**Computed density and mean nearest-neighbour distance, crystals of space group R3m that contain selenium**

The table gives density and mean nearest-neighbour distance for 6 crystals of space group R3m that contain selenium, calculated with vdW-DF3-opt2 in Quantum ESPRESSO 7.5. The column of mean atomic mass needs no calculation, only the formula.

```
crystal,density (g/cm³),mean nearest-neighbour distance (Å),mean atomic mass (u)
GeBi2Se4,6.883,2.83,115.2
InSe,5.432,2.67,96.9
Sc2GeSe4,4.728,2.63,68.3
ZnAlSbSe,4.629,2.52,73.3
ZnAlAsSe,4.442,2.44,61.6
CuGeAsSe,5.467,2.38,72.5
```

On the whole, the mean nearest-neighbour distance is larger where the mean atomic mass is higher. ZnAlSbSe goes against this. Its mean atomic mass is higher than that of Sc2GeSe4 (73.3 u against 68.3 u), yet its mean nearest-neighbour distance is smaller (2.52 Å against 2.63 Å). The smallest mean nearest-neighbour distance is that of CuGeAsSe, 2.38 Å. The largest is that of GeBi2Se4, 2.83 Å.